## Table of formation energy, density, minimum optical phonon frequency and maximum zone-centre phonon frequency without LO shift for crystals of space group Cm

The following table gives the formation energy, density, minimum optical phonon frequency and maximum zone-centre phonon frequency without LO shift of 7 crystals of space group Cm. The values are results of PET-OMat-S calculations carried out in UPET 0.3.1.

| crystal | formation energy (eV/atom) | density (g/cm³) | min. optical phonon at Γ (cm⁻¹) | max. phonon at Γ, no LO shift (cm⁻¹) |
|---|---|---|---|---|
| SnC7 | 0.6851 | 3.9 | 22 | 1423 |
| Ti2Nb3VN6 | -1.2276 | 6.9 | -59 | 640 |
| Hf3Si4Ge7 | 0.0201 | 7.1 | -46 | 347 |
| Al5In3Bi2Sb4P2 | -0.0928 | 4.9 | 24 | 334 |
| Zr2Zn5Pd5 | -0.4310 | 8.8 | -58 | 308 |
| Sc2Ge2Te3Se2 | -0.7825 | 5.2 | -59 | 218 |
| GaIn3Bi2Sb2 | -0.0319 | 6.1 | 16 | 183 |

Sorting the table by formation energy shows the minimum optical phonon frequency increasing for the most part. A departure from this is found for Hf3Si4Ge7 and Al5In3Bi2Sb4P2. Although the formation energy of Hf3Si4Ge7 is higher (0.0201 eV/atom versus -0.0928 eV/atom), its minimum optical phonon frequency is lower (-46 cm⁻¹ versus 24 cm⁻¹).

By convention, imaginary phonon frequencies are entered in the table as negative numbers, and their presence shows that the structure is not stable as modelled.